For 17 crystals that contain titanium, we calculated the Young's modulus, Poisson's ratio, elastic constant C44 and bulk modulus with PET-OMat-S, using UPET 0.3.1. The results are collected in the table below.

```
crystal	structure	Young's modulus (GPa)	Poisson's ratio	C44 (GPa)	bulk modulus (GPa)
TiMoGe	P3m1	76.56	0.394	31.7	120.52
ZrTiSi	P4/nmm	143.33	0.306	67.4	122.86
Ti4TaC5	R-3m	429.72	0.222	184.6	257.88
TiIrWMo	F-43m	264.64	0.319	99.4	244.15
TiCo2Sn	Heusler	227.17	0.258	99.6	156.30
TiTaMoP3	P3m1	270.81	0.240	161.2	173.34
TiMoN2	R-3m	259.00	0.362	160.1	313.41
TiAlNiCu	P4mm	85.10	0.394	90.2	134.22
HfTi2C2N	P-3m1	414.18	0.220	171.3	246.13
TiCo6W	P-6m2	293.21	0.277	99.2	218.71
HfTiMoN3	P3m1	229.73	0.347	166.4	250.31
TiVMnCu	P4mm	123.85	0.369	44.0	157.87
Ti3Ni2Mo	P4/mmm	123.16	0.367	36.7	154.70
TiCo6W	P4/mmm	309.86	0.254	173.0	209.93
TiMnAlPt	F-43m	264.33	0.269	108.0	190.82
TiNbC2	P4/mmm	427.54	0.234	146.9	268.08
TiVMnCo	P4mm	205.91	0.315	68.6	185.29
```

Averaged over the 3 crystals that contain carbon, the Poisson's ratio is 0.225. For the remaining crystals, the average is 0.319. The Poisson's ratio and the Young's modulus broadly move in opposite directions: a higher Poisson's ratio usually goes with a lower Young's modulus. TiIrWMo runs against this trend. Its Poisson's ratio is higher than that of TiCo2Sn (0.319 against 0.258), yet its Young's modulus is higher (264.64 GPa against 227.17 GPa). The tendency likewise fails for TiMoN2 and ZrTiSi. At 0.362, the Poisson's ratio of TiMoN2 is higher than the 0.306 of ZrTiSi, while its Young's modulus, at 259.00 GPa, is higher than that of ZrTiSi (143.33 GPa).

It should be kept in mind that these calculations do not establish whether every crystal listed can be made. Some exist only on paper.